The following table gives the calculated change in volume per atom, substitution energy and distance to the site's neighbours for each of 12 point defects in crystals that contain indium. All values were obtained with PET-OMat-S in UPET.

| crystal | crystal structure | defect | change in volume (%) | substitution energy (eV) | mean distance to neighbours (Å) |
|---|---|---|---|---|---|
| AlInS3 | R-3 | Sn-doped, cell of 30 atoms | 2.80 | 2.115 | 2.602 |
| Al5InSb6 | Pm | Sn-doped, cell of 24 atoms | 0.17 | 0.843 | 2.666 |
| Ti2InC | P6_3/mmc | Cd-doped, cell of 32 atoms | 0.03 | 0.480 | 3.101 |
| Ga2InN3 | P3m1 | Mn-doped, cell of 36 atoms | 0.19 | 1.555 | 2.015 |
| Ga5InAs4P2 | P3m1 | Ge-doped, cell of 36 atoms | 0.62 | 0.986 | 2.505 |
| In7Pd3 | Im-3m | Au-doped, cell of 40 atoms | 0.59 | 0.542 | 2.906 |
| InRu | CsCl type | Hf-doped, cell of 32 atoms | -0.08 | -2.513 | 2.801 |
| GaIn2As3 | P3m1 | Cd-doped, cell of 24 atoms | -0.40 | 0.614 | 2.639 |
| ScGa2InO6 | R3 | Cd-doped, cell of 40 atoms | 2.57 | 3.371 | 2.275 |
| In6AsP5 | C222 | Zn-doped, cell of 24 atoms | -2.02 | 0.375 | 2.442 |
| LiInSi2O6 | C2/c | Sb-doped, cell of 40 atoms | 2.64 | 6.124 | 1.984 |
| Sc3InN4 | I4/mmm | Si-doped, cell of 32 atoms | -2.42 | -0.698 | 2.102 |

A larger change in volume per atom is generally accompanied by a higher substitution energy in this table. Consider, as a counterexample, Cd-doped Ti2InC and Cd-doped GaIn2As3. The change in volume per atom is 0.03 % for Cd-doped Ti2InC and -0.40 % for Cd-doped GaIn2As3, whereas the substitution energy is 0.480 eV and 0.614 eV, so the substitution energy of Cd-doped Ti2InC is lower despite its larger change in volume per atom.

The tendency also fails for Au-doped In7Pd3 compared with Sn-doped Al5InSb6. The change in volume per atom of Au-doped In7Pd3 is larger, 0.59 % as opposed to 0.17 %, yet Au-doped In7Pd3 has the lower substitution energy, 0.542 eV as against 0.843 eV. The change in volume per atom is largest for Sn-doped AlInS3, which reaches 2.80 %, and smallest for Si-doped Sc3InN4, which has -2.42 %.

We treat the defects as neutral and give their energies for the exchange of atoms with the pure elements.